# Films with (001) faces: band gap, electron affinity and ionisation energy

Here are 19 films with (001) faces with their band gap, electron affinity and ionisation energy. The values come from HSE06 calculations run in Quantum ESPRESSO 7.5. Structures: relaxed earlier with PBEsol, then used as they were.

| crystal | crystal structure | film | band gap (eV) | electron affinity (eV) | ionisation energy (eV) |
|---|---|---|---|---|---|
| RbBr(001) | rock salt | 10.2 Å | 5.331 | 1.26 | 6.59 |
| Cu4Au2S3(001) | – | 8 Å, Au at the surface | 1.912 | 3.20 | 5.12 |
| BaCl2(001) | – | 9 Å, Cl at the surface | 6.465 | 1.28 | 7.75 |
| Cu4Ag2S3(001) | – | 8 Å, Ag at the surface | 1.580 | 2.66 | 4.24 |
| LuN(001) | rock salt | 14.1 Å | 1.084 | 2.72 | 3.81 |
| RbKH2(001) | – | 11 Å, Rb at the surface | 3.199 | 0.63 | 3.83 |
| Cu2S(001) | – | 8 Å, Cu at the surface | 2.141 | 3.10 | 5.24 |
| SrH2(001) | – | 14 Å, H at the surface | 3.844 | 0.96 | 4.81 |
| NaSi2(001) | P4_132 | 6.4 Å | 0.589 | 3.78 | 4.37 |
| CsKH2(001) | – | 11 Å, Cs at the surface | 1.962 | 0.59 | 2.55 |
| TiO2(001) | – | 7 Å, Ti at the surface | 3.087 | 3.52 | 6.61 |
| KNaH2(001) | – | 11 Å, Na at the surface | 3.814 | 1.21 | 5.03 |
| Si(001) | diamond | 8.2 Å, H-capped | 2.178 | 3.42 | 5.60 |
| CaS(001) | rock salt | 14.1 Å | 3.453 | 1.98 | 5.44 |
| RbCl(001) | rock salt | 9.8 Å | 5.959 | 0.97 | 6.93 |
| CsBr(001) | rock salt | 7.2 Å | 5.311 | 1.08 | 6.39 |
| KH(001) | – | 11 Å, K at the surface | 3.853 | 0.65 | 4.51 |
| CsCl(001) | rock salt | 6.9 Å | 5.777 | 0.86 | 6.64 |
| CsI3(001) | Pnma | 10.1 Å | 2.721 | 3.76 | 6.48 |

On the whole, band gap goes up with ionisation energy: where the ionisation energy is higher, the band gap tends to be larger too. Cu4Au2S3(001) and RbKH2(001) go against this. Cu4Au2S3(001) has the higher ionisation energy of the two (5.12 eV against 3.83 eV), yet its band gap is smaller: 1.912 eV against 3.199 eV. Si(001) and KH(001) are another exception: Si(001) has the higher ionisation energy (5.60 eV against 4.51 eV), yet its band gap is smaller (2.178 eV against 3.853 eV). CsBr(001) and CsI3(001) have nearly the same ionisation energy (6.39 eV and 6.48 eV) but clearly different values of band gap: 5.311 eV and 2.721 eV. The 3 crystals that contain chlorine have a mean ionisation energy of 7.11 eV, the others one of 5.04 eV. The highest ionisation energy belongs to BaCl2(001) (7.75 eV), the lowest to CsKH2(001) (2.55 eV).